Listed below are 10 aluminium vacancies in crystals that contain nitrogen with their maximum shift of a host atom and outward shift of the neighbours, all calculated with PBEsol using VASP 6.6.1.

| crystal | crystal structure | defect | max. shift of a host atom (Å) | mean outward shift of neighbours (Å) |
|---|---|---|---|---|
| GaAlN2 | P-4m2 | Al vacancy, cell of 31 atoms | 0.83 | 0.518 |
| InAlN2 | P3m1 | Al vacancy, +1.6% biaxial strain in the (0001) plane, cell of 35 atoms | 0.45 | 0.412 |
| AlGa3As2N2 | Cmm2 | Al vacancy, cell of 31 atoms | 0.50 | 0.351 |
| Al3Ga2InN6 | P3m1 | Al vacancy (site 3 of 3), cell of 35 atoms | 0.32 | 0.299 |
| Al5InN6 | Cm | Al vacancy (site 1 of 5), cell of 35 atoms | 0.35 | 0.292 |
| Ga3AlN4 | Amm2 | Al vacancy, cell of 31 atoms | 0.27 | 0.262 |
| Al3GaIn2N6 | Cm | Al vacancy (site 1 of 3), cell of 35 atoms | 0.27 | 0.255 |
| Al2InN3 | P3m1 | Al vacancy (site 4 of 4), cell of 47 atoms | 0.24 | 0.237 |
| Al2GaN3 | P3m1 | Al vacancy (site 2 of 2), cell of 23 atoms | 0.23 | 0.227 |
| AlGa2N3 | P3m1 | Al vacancy (site 2 of 2), cell of 47 atoms | 0.22 | 0.212 |

Of all entries, the Al vacancy in GaAlN2 has the largest maximum shift of a host atom (0.83 Å) and the Al vacancy in AlGa2N3 the smallest maximum shift of a host atom (0.22 Å). A larger outward shift of the neighbours mostly goes with a larger maximum shift of a host atom in this table. The tendency does not hold for the Al vacancy in InAlN2 and the Al vacancy in AlGa3As2N2. Although the Al vacancy in InAlN2 has a larger outward shift of the neighbours, 0.412 Å against 0.351 Å, its maximum shift of a host atom of 0.45 Å is smaller than the 0.50 Å of the Al vacancy in AlGa3As2N2.